The table below lists electron affinity, minimum direct gap and ionisation energy for 8 films that contain aluminium, all calculated at the PBEsol+D3 level with GPAW. Before these calculations, all structures were relaxed with r2SCAN.

| crystal | crystal structure | film | electron affinity (eV) | minimum direct gap (eV) | ionisation energy (eV) |
|---|---|---|---|---|---|
| Al2GaN3(11-20) | P-3m1 | 5.8 Å | 4.418 | 0.3 | 4.688 |
| InAlSb2(11-20) | R3m | 11.2 Å | 3.989 | 0.8 | 4.632 |
| AlGa4Sb5(100) | Imm2 | 4.3 Å | 3.888 | 1.3 | 4.936 |
| Al2InBP4(11-20) | P3m1 | 3.8 Å | 3.898 | 1.3 | 5.163 |
| AlP(110) | zinc blende | 17.4 Å | 4.475 | 1.5 | 5.580 |
| MgAl2C2(10-11) | P-3m1 | 10.5 Å | 1.998 | 1.8 | 3.636 |
| Al2GaAs3(11-20) | P3m1 | 4.0 Å | 3.576 | 2.0 | 5.448 |
| AlN(10-10) | wurtzite | 16.2 Å | 2.876 | 2.9 | 5.686 |

Crystals with a larger minimum direct gap mostly have a smaller electron affinity, though not in every case. The trend does not hold for AlP(110) and InAlSb2(11-20). Although AlP(110) has the larger minimum direct gap (1.5 eV against 0.8 eV), its electron affinity is larger: 4.475 eV against 3.989 eV. The largest minimum direct gap in the table belongs to AlN(10-10), at 2.9 eV, and the smallest to Al2GaN3(11-20), at 0.3 eV.